# Density and lattice parameter a of crystals of space group P3m1 that contain tin

Calculations with SevenNet-0+D3(BJ) in SevenNet 0.13.0 give the density and lattice parameter a of the 10 crystals of space group P3m1 that contain tin shown in the table. The mean atomic mass column is derived from the formula of each crystal, not calculated.

| crystal | mean atomic mass (u) | density (g/cm³) | a (Å) |
|---|---|---|---|
| HfSn3SeS7 | 70 | 5.17 | 3.672 |
| HfPtSnSe6 | 107 | 7.60 | 3.760 |
| Sn2Se3S | 84 | 5.83 | 3.804 |
| SnSeS | 77 | 5.47 | 3.766 |
| Sn3Se5S | 87 | 5.94 | 3.819 |
| MgSnN2 | 43 | 5.05 | 3.416 |
| Sn2SeS3 | 69 | 5.03 | 3.713 |
| SiGe6Sn5 | 88 | 5.34 | 4.236 |
| TiSnS4 | 49 | 3.97 | 3.537 |
| TiSn3Se4S4 | 71 | 5.18 | 3.680 |

Reading down the lattice parameter a column, the largest value is that of SiGe6Sn5, 4.236 Å, and the smallest value is that of MgSnN2, 3.416 Å. A larger lattice parameter a mostly goes with a higher mean atomic mass in this table. Compare Sn2Se3S and HfPtSnSe6: the lattice parameter a is 3.804 Å for Sn2Se3S and 3.760 Å for HfPtSnSe6, so Sn2Se3S has the larger lattice parameter a. Its mean atomic mass, however, is lower: 84 u against 107 u. Although the lattice parameter a of HfPtSnSe6 (3.760 Å) nearly equals that of SnSeS (3.766 Å), the mean atomic mass differs clearly, 107 u for HfPtSnSe6 and 77 u for SnSeS.